Listed below are 12 crystals of three elements with their density of states near the Fermi level, band gap and mean nearest-neighbour distance. All values were computed with r2SCAN+rVV10 using the unnamed code.

<table>
<tr><th>crystal</th><th>DOS within 0.2 eV of the Fermi level (states/eV per atom)</th><th>band gap (eV)</th><th>mean nearest-neighbour distance (Å)</th></tr>
<tr><td>ZrCuGe2 (P4/nmm)</td><td>0.4</td><td>0.0</td><td>2.594</td></tr>
<tr><td>NbMoTe4 (Cm)</td><td>0.5</td><td>0.0</td><td>2.738</td></tr>
<tr><td>HfWSe4 (P3m1)</td><td>0.3</td><td>0.0</td><td>2.603</td></tr>
<tr><td>Sc2GeTe4 (R3m)</td><td>0.2</td><td>0.0</td><td>2.842</td></tr>
<tr><td>NbPbO3 (cubic perovskite)</td><td>0.4</td><td>0.0</td><td>2.191</td></tr>
<tr><td>MgSc3O (Pm-3m)</td><td>0.5</td><td>0.0</td><td>2.419</td></tr>
<tr><td>NiIrGe (P4/nmm)</td><td>0.9</td><td>0.0</td><td>2.387</td></tr>
<tr><td>Nb2V3Mo (R-3m)</td><td>0.7</td><td>0.0</td><td>2.675</td></tr>
<tr><td>TiPdSi (P-62m)</td><td>0.5</td><td>0.0</td><td>2.502</td></tr>
<tr><td>Cu2HN (R3m)</td><td>0.1</td><td>0.0</td><td>1.515</td></tr>
<tr><td>Ti3Al2Mo (P-3m1)</td><td>0.4</td><td>0.0</td><td>2.686</td></tr>
<tr><td>TaPdSi (P-62m)</td><td>0.8</td><td>0.0</td><td>2.494</td></tr>
</table>

The data show no systematic dependence of mean nearest-neighbour distance on density of states near the Fermi level.